This exercise uses calculated data for 12 crystals of space group P4/nmm. The table gives Poisson's ratio, minimum optical phonon frequency and elastic constant C11, obtained with PET-OMat-S in UPET 0.3.1.

```
crystal    Poisson's ratio  min. optical phonon at Γ (cm⁻¹)  C11 (GPa)
ThSb2                 0.33                            45.85        117
NaTiAs                0.29                           117.58         68
TiVSi                 0.34                           116.89        189
ZrInCuBi              0.35                            36.17        132
NiPd                  0.34                           113.85        265
YTiGa                 0.30                            92.58        101
LaMgBN                0.28                            85.76        140
TiTaCu                0.35                            94.30        174
NaAuSe                0.38                           -77.70         44
LaZn2GaAs             0.35                            36.91         98
SrAg2As2              0.37                            40.06         82
LiScCoH5              0.23                           124.79        112
```

There is a general trend between the Poisson's ratio and the minimum optical phonon frequency. It is not strict, but a higher Poisson's ratio mostly means a lower minimum optical phonon frequency. TiVSi and LaMgBN run against this tendency. Although TiVSi has the higher Poisson's ratio (0.34, compared with 0.28 for LaMgBN), its minimum optical phonon frequency of 116.89 cm⁻¹ is higher than the 85.76 cm⁻¹ of LaMgBN. We find the same kind of exception for TiTaCu and ThSb2. Here TiTaCu has the higher Poisson's ratio, 0.35 compared with 0.33. Its minimum optical phonon frequency should then follow the tendency. Instead, the minimum optical phonon frequency of TiTaCu is higher, at 94.30 cm⁻¹ compared with 45.85 cm⁻¹ for ThSb2. Of all the crystals, LiScCoH5 has the highest minimum optical phonon frequency, with 124.79 cm⁻¹. At the other end stands NaAuSe, with -77.70 cm⁻¹. The mean minimum optical phonon frequency depends on the group. It is 105.34 cm⁻¹ for the 4 crystals that contain titanium. It is 50.71 cm⁻¹ for those that do not. Look at the signs of the phonon frequencies in the table. A negative value marks an imaginary frequency. Such a frequency tells us that this form of the structure is not stable. We should keep one limit in mind. The calculations say nothing about whether each crystal can be made. Some are purely theoretical.